For 18 films that contain iron, the net spin moment per atom and density of states near the Fermi level below were calculated with PBEsol using FLEUR MaX-R8.1. All calculations use structures relaxed earlier with PBE.

```
crystal         crystal structure                     film  net moment per atom (μB)  DOS within 0.2 eV of the Fermi level (states/eV per atom)
FeCo(110)               CsCl type                   10.0 Å                     2.241                                                      0.662
Fe2CoNi(110)               P4/mmm                    8.2 Å                     2.009                                                      0.812
FeNi3(111)             Cu3Au type                    6.1 Å                     1.278                                                      0.945
FeSi(10-10)             NiAs type                    7.2 Å                     0.000                                                      0.970
Fe5Ru2(001)                     –  10 Å, Ru at the surface                     1.827                                                      1.005
FeReMo(001)                     –  13 Å, Re at the surface                     0.751                                                      1.011
MnFeCo2(010)                 Immm                    8.1 Å                     2.350                                                      1.020
Fe3Co(010)                   Cmmm                    4.0 Å                     2.483                                                      1.027
FePt2Mo(100)                    –   9 Å, Fe at the surface                     0.743                                                      1.032
FeMo(110)                       –   9 Å, Fe at the surface                     1.269                                                      1.047
MnFeNi2(100)                I-4m2                    7.1 Å                     1.966                                                      1.047
Fe3Pt2Os3(111)                  –   9 Å, Os at the surface                     0.918                                                      1.075
FeCoPt2(110)                 Pmmm                    4.4 Å                     1.496                                                      1.087
Fe3Ni(111)             Cu3Au type                    4.1 Å                     2.241                                                      1.182
Fe3Pt(111)                      –   9 Å, Fe at the surface                     2.201                                                      1.216
FeCo2(0001)                     –  12 Å, Co at the surface                     1.985                                                      1.271
FeNi6(100)                   C2/m                    8.2 Å                     0.974                                                      1.370
FeNi2(111)                      –  12 Å, Fe at the surface                     1.291                                                      1.470
```

FeNi2(111) has the highest density of states near the Fermi level in the table (1.470 states/eV per atom), FeCo(110) the lowest density of states near the Fermi level (0.662 states/eV per atom). Across these crystals, density of states near the Fermi level and net spin moment per atom vary without a clear connection.